## Density and transverse speed of sound of crystals that contain nitrogen

We calculated the density and transverse speed of sound of 15 crystals that contain nitrogen with PET-OMAD-S+D3(BJ), using UPET 0.3.1, and the results are collected in the table. The mean atomic mass comes straight from the formula and is not an outcome of the calculations.

| crystal | mean atomic mass (u) | density (g/cm³) | transverse speed of sound (km/s) |
|---|---|---|---|
| YSc2Al2N5 (Cm) | 30.28 | 4.79 | 5.434 |
| NaAlSi2N4 (I-4) | 20.27 | 3.29 | 4.835 |
| Y2ScAlN4 (P2/m) | 38.22 | 5.40 | 4.711 |
| GaInBN3 (Cm) | 39.56 | 6.44 | 3.109 |
| B4As3N (P-43m) | 35.25 | 5.21 | 5.066 |
| AlN (rock salt) | 20.49 | 4.20 | 7.505 |
| ScAl4GaN6 (Cm) | 25.55 | 3.86 | 4.752 |
| AlGa5N6 (Cm) | 38.30 | 5.76 | 4.230 |
| InN (zinc blende) | 64.41 | 7.02 | 2.695 |
| In2BN3 (Cmc2_1) | 47.08 | 7.02 | 3.676 |
| YSc5GaN7 (Cm) | 34.39 | 5.14 | 5.197 |
| Al4B3As6N (R3m) | 43.14 | 4.34 | 3.122 |
| Al2Ga4PN5 (C2) | 36.16 | 4.94 | 4.116 |
| YSc3InN5 (Cm) | 40.86 | 5.77 | 4.723 |
| Mg5ZnAl4N8 (P1) | 22.60 | 3.56 | 4.763 |

There is an inverse tendency here: a higher transverse speed of sound usually comes with a lower mean atomic mass. One exception is YSc2Al2N5 compared with NaAlSi2N4. Although the transverse speed of sound of YSc2Al2N5 is higher, at 5.434 km/s against 4.835 km/s, its mean atomic mass of 30.28 u is higher than the 20.27 u of NaAlSi2N4. By transverse speed of sound alone, YSc3InN5 (4.723 km/s) and Mg5ZnAl4N8 (4.763 km/s) are hard to tell apart. Their mean atomic masses, 40.86 u and 22.60 u, are clearly different. The mean transverse speed of sound is 3.551 km/s for the 4 crystals that contain indium and 4.885 km/s for all the others.